For each of 10 crystals of space group C2 that contain nitrogen, we calculated the density, Young's modulus, volume per atom and Poisson's ratio with SevenNet-0, using SevenNet 0.13.0.

```
crystal        density (g/cm³)  Young's modulus (GPa)  volume per atom (Å³)  Poisson's ratio
Y2Sc4AlIn3N10            5.843                    211                  12.3           0.2951
TaNb3N4                  9.684                    379                  11.1           0.3012
ZrSi3Ge2N8               4.543                    191                  11.3           0.3045
Ta3NbN4                 13.050                    385                  11.0           0.3058
Zr2Hf2TiAlN6             8.597                    308                  11.2           0.3068
Si3Sn3N8                 5.237                    170                  12.5           0.3148
Hf3Si3N8                 7.359                    184                  11.8           0.3226
Sc4N3F3                  3.562                    120                  13.0           0.3284
In4N3F3                  6.403                    107                  14.5           0.3327
ZrHf5N2                 11.836                    106                  17.7           0.3893
```

The Poisson's ratio ranges from 0.2951 for Y2Sc4AlIn3N10 to 0.3893 for ZrHf5N2. On the whole, the higher the Poisson's ratio, the lower the Young's modulus. Ta3NbN4 goes against the trend when set beside Y2Sc4AlIn3N10. Its Poisson's ratio is higher, 0.3058 against 0.2951, while its Young's modulus is higher, 385 GPa against 211 GPa. Although the Poisson's ratio of ZrSi3Ge2N8 (0.3045) is close to that of Ta3NbN4 (0.3058), their Young's modulus differs clearly, at 191 GPa and 385 GPa. If we split the table into crystals that contain hafnium and those that do not, the 3 in the first group have a mean Poisson's ratio of 0.3396 and the rest a mean of 0.3118.